### Calculated mean nearest-neighbour distance and bulk modulus of crystals of space group Cm that contain arsenic

The values in the table are the mean nearest-neighbour distance and bulk modulus of 17 crystals of space group Cm that contain arsenic, each calculated with SevenNet-0 in SevenNet.

```
crystal        mean nearest-neighbour distance (Å)  bulk modulus (GPa)
GaIn4Sb3As2                                   2.69                39.7
In6Sb2AsP3                                    2.63                41.1
GaIn5As5P                                     2.56                46.3
Al2Ga2Sb3As                                   2.59                48.2
In4AsP3                                       2.58                54.1
AlIn4AsP4                                     2.51                58.6
Ga6SbAsP4                                     2.40                66.6
Be4SiGe3As4P4                                 2.24                68.1
Be4Si3GeAs4P4                                 2.22                68.9
Al2Ga4As3P3                                   2.41                71.3
Ga4AsP3                                       2.39                71.3
AlGa2AsP2                                     2.40                75.2
Al2Ga3InAs2N4                                 2.05                79.9
Al4AsP3                                       2.39                86.0
Al7As2P3N2                                    2.18                96.1
Co2SbAs                                       2.39               134.8
TaNbAs2P2                                     2.54               141.6
```

Broadly, the crystals with the larger mean nearest-neighbour distances were those with the lower bulk moduli. A counterexample came from TaNbAs2P2 and Be4SiGe3As4P4: with 2.54 Å the mean nearest-neighbour distance of TaNbAs2P2 was larger than the 2.24 Å of Be4SiGe3As4P4, but its bulk modulus of 141.6 GPa was higher than 68.1 GPa.